Films with (001) faces: surface energy and mean nearest-neighbour distance

Calculated with PET-OMAD-S in UPET 0.3.1: surface energy and mean nearest-neighbour distance of 13 films with (001) faces.

| crystal | crystal structure | film | surface energy (J/m²) | mean nearest-neighbour distance (Å) |
|---|---|---|---|---|
| Na(001) | Pm-3n | 4.1 Å | 0.2 | 3.3398 |
| GaIn2(001) | I4/mmm | 12.6 Å | 0.4 | 3.0679 |
| YSb(001) | rock salt | 15.5 Å | 0.6 | 3.0173 |
| YAs(001) | rock salt | 5.8 Å | 0.7 | 2.8441 |
| Al12W(001) | Im-3 | 11.3 Å | 1.3 | 2.6864 |
| Cu2AgSn(001) | Cmcm | 11.0 Å | 0.9 | 2.6540 |
| AlAs(001) | rock salt | 13.1 Å | 0.5 | 2.5642 |
| ReSi(001) | P2_13 | 4.8 Å | 2.2 | 2.4216 |
| PtSi(001) | Pnma | 5.9 Å | 1.6 | 2.4093 |
| NiSi(001) | Pmmn | 14.0 Å | 1.9 | 2.3383 |
| CoIrSi2(001) | P2_1 | 9.2 Å | 1.7 | 2.3321 |
| Zr2HfN3(001) | Immm | 9.6 Å | 2.7 | 2.1874 |
| AlN(001) | rock salt | 8.1 Å | 1.5 | 2.0097 |

Na(001) has the largest mean nearest-neighbour distance in the table, 3.3398 Å. AlN(001) has the smallest, 2.0097 Å. As a rule, where the surface energy is higher, the mean nearest-neighbour distance is smaller. Against the trend, ReSi(001) has a higher surface energy than AlN(001), 2.2 J/m² against 1.5 J/m², and a mean nearest-neighbour distance that is larger, 2.4216 Å against 2.0097 Å.